Using w2dynamics at the PBEsol+DMFT level, we obtained the maximum instantaneous d-shell moment and Sommerfeld coefficient of 6 crystals that contain molybdenum, as listed below. Structural relaxation had been carried out beforehand with r2SCAN. The DMFT results are for the paramagnetic state at 600 K. Unlike the other columns, the mean atomic mass is obtained from the formula rather than from the calculations.

```
crystal          max. instantaneous moment of a d shell (μB)  Sommerfeld coefficient γ (mJ/(K²·mol of atoms))  mean atomic mass (u)
MoB3 (R-3m)                                            1.714                                            0.295                    32
AlMo (Cmmm)                                            1.728                                            1.471                    61
MoP (NiAs type)                                        1.724                                            1.144                    63
W2MoSi6 (Fmmm)                                         1.660                                            0.169                    70
Al2W5Mo (P-4m2)                                        1.730                                            1.044                   134
TaPt6Mo (P-6m2)                                        1.804                                            1.386                   181
```

AlMo shows the largest Sommerfeld coefficient in the set, 1.471 mJ/(K²·mol of atoms), and W2MoSi6 the smallest, 0.169 mJ/(K²·mol of atoms). Across the table, maximum instantaneous d-shell moment and Sommerfeld coefficient broadly rise together. One departure from this trend involves Al2W5Mo and AlMo: although the maximum instantaneous d-shell moment of Al2W5Mo is larger (1.730 μB versus 1.728 μB), its Sommerfeld coefficient, 1.044 mJ/(K²·mol of atoms), is smaller than that of AlMo, 1.471 mJ/(K²·mol of atoms).